### Maximum gap near the Fermi level and defect formation energy for a set of point defects in crystals that contain oxygen

Calculations with r2SCAN, performed in GPAW 26.7.0, yield the maximum gap near the Fermi level and defect formation energy of the 15 point defects in crystals that contain oxygen listed below.

\begin{tabular}{lrrrr}
\hline
crystal & crystal structure & defect & max. gap near the Fermi level (eV) & defect formation energy (eV) \\
\hline
In2O3 & Ia-3 & In vacancy (site 1 of 2), cell of 39 atoms & 1.503 & 10.01 \\
YNbO4 & P2\_1 & Nb vacancy, cell of 23 atoms & 1.832 & 15.02 \\
YTaSi2O8 & I-4 & O vacancy (site 2 of 2), cell of 23 atoms & 1.877 & 5.80 \\
BPO4 & I-4 & P interstitial, cell of 31 atoms & 1.899 & 5.40 \\
Rb3NbO8 & I-42m & Rb interstitial, cell of 25 atoms & 1.907 & 0.37 \\
AlAgO2 & R-3m & Ag vacancy, cell of 27 atoms & 2.013 & 1.40 \\
Y2TeO2 & I4/mmm & Te vacancy, cell of 24 atoms & 2.051 & 3.91 \\
Zr3TiO8 & I-42m & Zr vacancy (8-fold site), cell of 23 atoms & 2.343 & 17.58 \\
ZrHf3O8 & P-42m & Hf vacancy (site 2 of 2), cell of 23 atoms & 2.669 & 16.89 \\
LuScTa2O8 & C2 & Lu interstitial, cell of 25 atoms & 2.936 & 3.48 \\
TiO2 & Pbcn & He interstitial, cell of 25 atoms & 2.975 & 1.83 \\
CaCO3 & R-3c & O vacancy, cell of 29 atoms & 3.663 & 5.00 \\
HfO2 & I4\_1/amd & Hf vacancy, cell of 29 atoms & 3.686 & 18.90 \\
Zr3HfO8 & Pmm2 & H interstitial, cell of 25 atoms & 4.296 & 3.03 \\
SiO2 & P4\_12\_12 & O vacancy, cell of 23 atoms & 6.229 & 0.98 \\
\hline
\end{tabular}

Within this table, the defect formation energy and the maximum gap near the Fermi level show no clear relation. Of the crystals listed, 3 contain hafnium. Their mean defect formation energy is 12.94 eV, while that of the others is 5.90 eV. The highest defect formation energy in the table belongs to the Hf vacancy in HfO2, with 18.90 eV, and the lowest to the Rb interstitial in Rb3NbO8, with 0.37 eV. Each defect is neutral, and its energy is computed for atoms exchanged with the pure elements.